## Table of maximum atomic spin moments for crystals that contain vanadium

The table contains 10 crystals that contain vanadium together with their maximum atomic spin moments, which were calculated with HSE06 in the unnamed plane-wave code. The atomic positions and cell shapes came from an earlier relaxation with PBE. Unlike the other columns, the mean atomic mass did not come from the calculations, since it follows from the formula alone.

```
crystal	mean atomic mass (u)	max. spin moment of an atom (μB)
V2Te2S (P-6m2)	78	1.855
Hf11VO24 (Pmm2)	67	0.786
VBiO3 (R3m)	62	1.524
BaVS3 (P6_3/mmc)	57	1.314
VSnS4 (Imma)	50	1.106
NbVO4 (Cmmm)	35	1.508
VCr3C4 (Pmmm)	32	2.155
V2MnNiO7 (C2)	30	4.022
TiV3O8 (Pmmm)	27	0.817
VSiC2 (P-4m2)	26	0.810
```

I looked for a link between mean atomic mass and maximum atomic spin moment but found none that was clear in these data. The largest maximum atomic spin moment in the table was found for V2MnNiO7, at 4.022 μB, while the smallest maximum atomic spin moment was that of Hf11VO24, at 0.786 μB.